For 11 crystals of space group P-6 that contain chlorine, the lattice parameter c and band gap were calculated with PBEsol using VASP, and the results are given in the following table.

| crystal | c (Å) | band gap (eV) |
|---|---|---|
| Mg4AsBr4Cl | 5.4121 | 1.85 |
| BaSr2Cl6 | 4.4017 | 4.43 |
| LaPrCl6 | 4.2513 | 0.18 |
| LaNdCl6 | 4.2510 | 0.00 |
| LaCeCl6 | 4.2418 | 0.00 |
| LaSmCl6 | 4.2400 | 0.00 |
| LaYBr3Cl3 | 4.1888 | 3.44 |
| LaYCl6 | 4.1565 | 4.02 |
| SmLuCl6 | 4.0084 | 0.00 |
| EuLuCl6 | 3.9816 | 0.00 |
| LuYCl6 | 3.8505 | 3.88 |

Knowing the lattice parameter c of a crystal in this table gave little indication of its band gap. The band gap of LaNdCl6 was 0.00 eV and that of LaYBr3Cl3 was 3.44 eV, a clear difference, while their lattice parameter c was nearly equal at 4.2510 Å and 4.1888 Å.